Volume per atom and density in a set of crystals with the bcc structure

All of the numbers in the following table come from calculations with PBE, run in VASP 6.6.1. They give the volume per atom and density of 13 crystals with the bcc structure.

```
crystal	volume per atom (Å³)	density (g/cm³)
H	3.0	0.56
O	7.8	3.42
Be	7.8	1.91
Cu	12.1	8.74
Ru	14.2	11.79
Ir	15.1	21.18
Pt	15.9	20.36
Mg	22.8	1.77
Sn	27.6	7.14
Tl	31.4	10.80
Y	33.0	4.47
Gd	33.1	7.88
Na	36.9	1.03
```

Of all the crystals listed, Na has the largest volume per atom (36.9 Å³) and H the smallest (3.0 Å³). Knowing the density of a crystal in this table does not tell us much about its volume per atom, since the two show no clear relation here. The density of a crystal is its mean atomic mass divided by its volume per atom. If the mass is given in u and the volume in Å³, multiplying the result by 1.6605 gives the density in g/cm³.